The following data cover 9 crystals of space group R-3m. Their volume per atom, density and formation energy were calculated with r2SCAN, using the unnamed code. The column of mean atomic mass follows directly from each formula rather than from the calculations.

```
crystal    volume per atom (Å³)  density (g/cm³)  formation energy (eV/atom)  mean atomic mass (u)
HfTi3O8                     9.6            6.488                      -3.201                  37.5
HfNb3O8                    10.4            7.816                      -2.826                  48.8
LaSiO                      20.2            5.006                      -2.294                  61.0
KGdTe2                     36.3            5.159                      -1.649                 112.9
Hf2Ti2C3N                  11.2            9.349                      -1.279                  62.8
BaPb3                      34.2            9.211                      -0.505                 189.7
CuPd                       13.4           10.557                      -0.088                  85.0
ZnBe6Ni                     8.9            4.171                      -0.081                  22.3
AgPd                       15.9           11.155                      -0.080                 107.1
```

At 36.3 Å³, the volume per atom of KGdTe2 is the largest in the table. The volume per atom of ZnBe6Ni, at 8.9 Å³, is the smallest. Where the mean atomic mass is higher, the volume per atom is generally larger too. One departure from the tendency involves CuPd and LaSiO. Although CuPd has the higher mean atomic mass of the two, at 85.0 u against 61.0 u, its volume per atom of 13.4 Å³ is smaller than the 20.2 Å³ of LaSiO. Taking the 3 crystals that contain hafnium separately gives a mean volume per atom of 10.4 Å³, while the remaining crystals average 21.5 Å³.